The table covers 17 point defects in crystals that contain indium. Each row gives the maximum gap near the Fermi level and change in volume per atom as calculated with HSE06 in the unnamed plane-wave code.

```
crystal     crystal structure                      defect  max. gap near the Fermi level (eV)  change in volume (%)
In2Ge2O7                 C2/m                      25% Si                                 4.1                  −2.1
InBiO3                    R3c  Tl-doped, cell of 40 atoms                                 3.8                   1.0
Na3InP2O8                C2/m  Ge-doped, cell of 56 atoms                                 3.1                   1.6
In2CdO4                spinel  Ga-doped, cell of 56 atoms                                 2.5                  −1.2
Mg2InPN4               Pmn2_1  Ge-doped, cell of 64 atoms                                 2.1                  −0.6
In2O3                    R-3c  As-doped, cell of 30 atoms                                 1.5                  −0.1
In2S3                    R-3c  Bi-doped, cell of 40 atoms                                 1.3                   1.5
InP                  wurtzite  Re-doped, cell of 36 atoms                                 1.0                  −1.4
AgInTe2                 I-42d  As-doped, cell of 32 atoms                                 0.8                  −1.6
In7As4P3                   R3  Si-doped, cell of 28 atoms                                 0.6                   0.6
InCuTe2                 I-42d  Si-doped, cell of 32 atoms                                 0.6                  −0.9
InCdAgSe3                  Cm  Au-doped, cell of 36 atoms                                 0.6                  −0.7
CuInS2                  I-42d  Cr-doped, cell of 40 atoms                                 0.5                   0.8
GaIn3Sb4                I-42m   B-doped, cell of 32 atoms                                 0.4                  −2.9
InSb                 wurtzite  Ge-doped, cell of 36 atoms                                 0.3                  −1.1
In2GeTe                 I-42d  As-doped, cell of 32 atoms                                 0.2                   0.9
Ga4InCu3O8               Pmm2  Zn-doped, cell of 32 atoms                                 0.2                   0.8
```

Sorting by maximum gap near the Fermi level does not put the change in volume per atom in any recognizable order. Of these crystals, 6 contain oxygen. Their mean maximum gap near the Fermi level is 2.5 eV, while the others have a mean of 0.8 eV.